Listed here are gap between filled and empty levels and maximum atomic spin moment for 11 point defects in crystals that contain silicon. They were obtained from calculations with VASP 6.6.1 at the HSE06 level. The crystal structures had been relaxed with PBE before these calculations.

\begin{tabular}{lrrrr}
\hline
crystal & crystal structure & defect & gap between filled and empty levels (eV) & max. spin moment of an atom (μB) \\
\hline
Si3N4 & Fd-3m & Al-doped, cell of 28 atoms & 0.00 & 0.16 \\
Si3Ge4Sn & R3m & Ge vacancy (site 8 of 8), cell of 47 atoms & 0.00 & 0.00 \\
Si3Ge3N8 & R3 & Ga-doped, cell of 28 atoms & 0.00 & 0.17 \\
Si3GeO8 & C2 & Ag-doped, cell of 24 atoms & 0.64 & 0.32 \\
Cs3La3Si2I4 & Cc & Hf-doped, cell of 24 atoms & 0.65 & 0.23 \\
Si4SnC5 & P3m1 & Bi-doped, cell of 40 atoms & 0.81 & 0.28 \\
HfSi3O8 & P2/m & 12.5\% N & 1.00 & 0.54 \\
HfSiC2 & R3m & Y-doped, +2.25\% biaxial strain in the (0001) plane, cell of 28 atoms & 1.08 & 0.38 \\
Si5GeN8 & Pm & Se-doped, cell of 28 atoms & 1.49 & 0.10 \\
TiSiO4 & I4\_1md & 25\% V & 2.95 & 1.01 \\
SnSiO4 & C222\_1 & N-doped, cell of 24 atoms & 3.13 & 0.60 \\
\hline
\end{tabular}

At the upper end of the maximum atomic spin moment range is TiSiO4 with 25% V with 1.01 μB. At the lower end is the Ge vacancy in Si3Ge4Sn with 0.00 μB. Crystals with a larger maximum atomic spin moment tend to have a larger gap between filled and empty levels as well, though not in every case.

A counterexample is Ag-doped Si3GeO8 against Se-doped Si5GeN8: its maximum atomic spin moment is larger (0.32 μB against 0.10 μB), but its gap between filled and empty levels of 0.64 eV is smaller than the 1.49 eV of Se-doped Si5GeN8. For the 4 crystals in the table that contain oxygen, the maximum atomic spin moment averages 0.62 μB. The remaining crystals average 0.19 μB.